**Computed formation energy and band gap for a set of crystals of space group Immm that contain germanium**

We report the formation energy and band gap of 14 crystals of space group Immm that contain germanium, calculated at the PBE level with GPAW. Values of the mean atomic mass are derived from the formula rather than from the calculations.

| crystal | formation energy (eV/atom) | mean atomic mass (u) | band gap (eV) |
|---|---|---|---|
| ZrSiGe2O8 | −2.183 | 32.7 | 2.0 |
| WSiGe2O8 | −1.793 | 40.4 | 0.0 |
| SiGe2SnO8 | −1.777 | 35.0 | 1.6 |
| GeSnO4 | −1.579 | 42.6 | 0.7 |
| Ge3SnO8 | −1.575 | 38.7 | 0.9 |
| Ge3PbO8 | −1.324 | 46.1 | 0.2 |
| ZrHfGe2S8 | −0.727 | 56.0 | 0.0 |
| ZrTiGe2S8 | −0.660 | 45.1 | 0.0 |
| ZrHfGe2 | −0.540 | 103.7 | 0.0 |
| TiVGe2 | −0.291 | 61.0 | 0.0 |
| Mg6SiGe2 | −0.230 | 35.5 | 0.2 |
| Ge3Se2S | −0.215 | 68.0 | 0.0 |
| HfMoGe2 | −0.180 | 104.9 | 0.0 |
| CoNi2Ge6 | −0.173 | 68.0 | 0.0 |

Of the crystals considered, CoNi2Ge6 has the highest formation energy, at −0.173 eV/atom, whereas ZrSiGe2O8 has the lowest, at −2.183 eV/atom. A higher mean atomic mass is, for the most part, accompanied by a higher formation energy. Ge3PbO8 and Mg6SiGe2 run counter to this tendency. The mean atomic mass of Ge3PbO8 (46.1 u) exceeds that of Mg6SiGe2 (35.5 u), whereas the formation energy of Ge3PbO8 (−1.324 eV/atom) is lower than that of Mg6SiGe2 (−0.230 eV/atom). Comparing SiGe2SnO8 with Mg6SiGe2, the mean atomic mass is almost unchanged (35.0 u and 35.5 u), yet the formation energy separates them clearly, with −1.777 eV/atom and −0.230 eV/atom. Averaged over the 6 crystals that contain oxygen, the formation energy is −1.705 eV/atom. For the other crystals the mean is −0.377 eV/atom.